### Change in volume per atom, distance to the site's neighbours and maximum atomic spin moment of point defects in crystals that contain manganese

For 12 point defects in crystals that contain manganese I calculated the change in volume per atom, distance to the site's neighbours and maximum atomic spin moment with PBEsol, using GPAW. The results are in the table below.

| crystal | crystal structure | defect | change in volume (%) | mean distance to neighbours (Å) | max. spin moment of an atom (μB) |
|---|---|---|---|---|---|
| MnGeO3 | R-3 | Bi-doped, cell of 40 atoms | 2.55 | 2.2900 | 4.265 |
| MnS2 | Fd-3m | 12.5% Cr | −0.46 | 2.3325 | 2.710 |
| Ca2MnFeSi2 | P-4m2 | Ni-doped, cell of 24 atoms | −0.22 | 2.3461 | 1.998 |
| MnB2 | P6/mmm | Zr-doped, cell of 24 atoms | 5.07 | 2.3630 | 2.170 |
| CaMnSi | P4/nmm | 25% Al | 0.44 | 2.4876 | 2.000 |
| MnNi3 | Cu3Au type | 16.7% Al | 4.53 | 2.5208 | 3.146 |
| MnNi2Sn | Heusler | 25% Sb | 0.05 | 2.5593 | 3.383 |
| MnAl | P4/mmm | 25% Ga | 0.20 | 2.6334 | 2.246 |
| MnAlGe | P4/nmm | 12.5% Mg | 2.76 | 2.6902 | 2.039 |
| MnGa | P4/mmm | 6.25% Mo, +1.5% biaxial strain in the (001) plane | 1.18 | 2.6976 | 2.509 |
| TaMnFe4 | P6_3mc | 25% Hf | 1.24 | 2.7958 | 3.033 |
| K2MnS2 | Ibam | 12.5% Ba | −1.40 | 3.3627 | 3.916 |

I see no clear relation between maximum atomic spin moment and distance to the site's neighbours in this table. The largest distance to the site's neighbours in the table belongs to K2MnS2 with 12.5% Ba (3.3627 Å), the smallest to Bi-doped MnGeO3 (2.2900 Å).